This page lists the maximum gap near the Fermi level and maximum atomic spin moment of 9 point defects in crystals that contain barium. I calculated all values with PBE in SIESTA. Before these calculations, the structures had been relaxed with PBEsol.

<table>
<tr><th>crystal</th><th>crystal structure</th><th>defect</th><th>max. gap near the Fermi level (eV)</th><th>max. spin moment of an atom (μB)</th></tr>
<tr><td>Ba3ZrSn2O9</td><td>P4/mmm</td><td>Sn vacancy, cell of 29 atoms</td><td>2.3</td><td>0.51</td></tr>
<tr><td>Ba2ZrTiO6</td><td>P4mm</td><td>As-doped, cell of 40 atoms</td><td>0.9</td><td>0.62</td></tr>
<tr><td>Ba3TiMoO8</td><td>R3m</td><td>Ba vacancy (6-fold site), cell of 25 atoms</td><td>2.7</td><td>0.62</td></tr>
<tr><td>Ba2ZrHfO6</td><td>P4/mmm</td><td>8.33% N</td><td>2.2</td><td>0.77</td></tr>
<tr><td>Ba2CaWO6</td><td>I4/m</td><td>Ba vacancy, cell of 39 atoms</td><td>2.9</td><td>0.14</td></tr>
<tr><td>BaZrP2O8</td><td>P-3m1</td><td>Si-doped, cell of 36 atoms</td><td>3.9</td><td>0.40</td></tr>
<tr><td>BaLaAlO4</td><td>I4mm</td><td>Ba vacancy, cell of 34 atoms</td><td>3.1</td><td>0.22</td></tr>
<tr><td>BaClF</td><td>P4/nmm</td><td>Ba vacancy, cell of 23 atoms</td><td>6.5</td><td>0.32</td></tr>
<tr><td>BaCSNCl</td><td>P2_1/m</td><td>12.5% As</td><td>1.5</td><td>0.49</td></tr>
</table>

Of all entries, Ba2ZrHfO6 with 8.33% N has the largest maximum atomic spin moment, at 0.77 μB, and the Ba vacancy in Ba2CaWO6 has the smallest, at 0.14 μB. As a rule, the larger the maximum gap near the Fermi level, the smaller the maximum atomic spin moment, although the trend is not strict.

One case against the trend: for the Ba vacancy in Ba3TiMoO8 the maximum gap near the Fermi level is 2.7 eV and the maximum atomic spin moment is 0.62 μB, for BaCSNCl with 12.5% As the maximum gap near the Fermi level is 1.5 eV and the maximum atomic spin moment is 0.49 μB. The larger maximum gap near the Fermi level here comes with the larger maximum atomic spin moment. I also found Si-doped BaZrP2O8 and the Ba vacancy in Ba2CaWO6 going against it. With 3.9 eV against 2.9 eV, Si-doped BaZrP2O8 has a larger maximum gap near the Fermi level than the Ba vacancy in Ba2CaWO6, while its maximum atomic spin moment of 0.40 μB is larger than that of the Ba vacancy in Ba2CaWO6, which is 0.14 μB. Of the entries, 4 contain zirconium. Their mean maximum atomic spin moment is 0.57 μB, while the other crystals come to 0.36 μB.